Using PBE+D3(BJ) as implemented in VASP 6.6.1, we computed the distance to the site's neighbours and density of states near the Fermi level of 7 point defects in crystals that contain selenium. The table below summarizes these values.

```
crystal,crystal structure,defect,mean distance to neighbours (Å),DOS within 0.4 eV of the Fermi level (states/eV per atom)
TaSeS,P3m1,6.25% As,2.63,0.65
VW3Se4S4,P-6m2,8.33% I,2.75,0.25
Pt2TeSeS2,P3m1,"P-doped, cell of 24 atoms",2.46,0.26
TaVSe4,P-6m2,"6.25% Sb, −0.8% biaxial strain in the (0001) plane",2.71,0.62
TiPtSe4,P-3m1,"Sc-doped, cell of 24 atoms",2.66,0.23
Pt5Te2Se7S,Cm,7.14% Cl,2.62,0.31
ScNbSe2S2,P3m1,"As-doped, cell of 24 atoms",2.62,0.58
```

The data give no clear sign that the distance to the site's neighbours depends on the density of states near the Fermi level in this set. For the 3 crystals that contain platinum, the mean distance to the site's neighbours comes to 2.58 Å, against 2.68 Å for all others.